The lattice parameter a, minimum optical phonon frequency and birefringence of crystals of space group P6_3/m

The following table holds results for 6 crystals of space group P6_3/m, namely their lattice parameter a, minimum optical phonon frequency and birefringence. These were computed with r2SCAN in the unnamed code.

```json
[
  {"crystal": "AcI3", "a (Å)": 8.996, "min. optical phonon at Γ (cm⁻¹)": 49.6, "birefringence, extraordinary less ordinary index": 0.084},
  {"crystal": "AcBr3", "a (Å)": 8.187, "min. optical phonon at Γ (cm⁻¹)": 57.2, "birefringence, extraordinary less ordinary index": 0.072},
  {"crystal": "AcCl3", "a (Å)": 7.710, "min. optical phonon at Γ (cm⁻¹)": 64.2, "birefringence, extraordinary less ordinary index": 0.065},
  {"crystal": "Ge3N4", "a (Å)": 8.044, "min. optical phonon at Γ (cm⁻¹)": 112.6, "birefringence, extraordinary less ordinary index": 0.032},
  {"crystal": "Si3N4", "a (Å)": 7.606, "min. optical phonon at Γ (cm⁻¹)": 185.1, "birefringence, extraordinary less ordinary index": 0.020},
  {"crystal": "Ba4Ta2O9", "a (Å)": 6.095, "min. optical phonon at Γ (cm⁻¹)": 37.8, "birefringence, extraordinary less ordinary index": -0.103}
]
```

In this table, a larger lattice parameter a mostly goes along with a higher birefringence. One exception is Ge3N4 compared with AcCl3: its lattice parameter a is larger, 8.044 Å against 7.710 Å, but its birefringence of 0.032 is lower than the 0.065 of AcCl3. The 3 crystals that contain actinium have a mean birefringence of 0.074, against -0.017 for the rest. The highest birefringence in the table belongs to AcI3 (0.084), and the lowest to Ba4Ta2O9 (-0.103). The birefringence increases at each step of the series AcCl3 0.065, AcBr3 0.072, AcI3 0.084. In this series, one element moves down a group while the rest stay the same.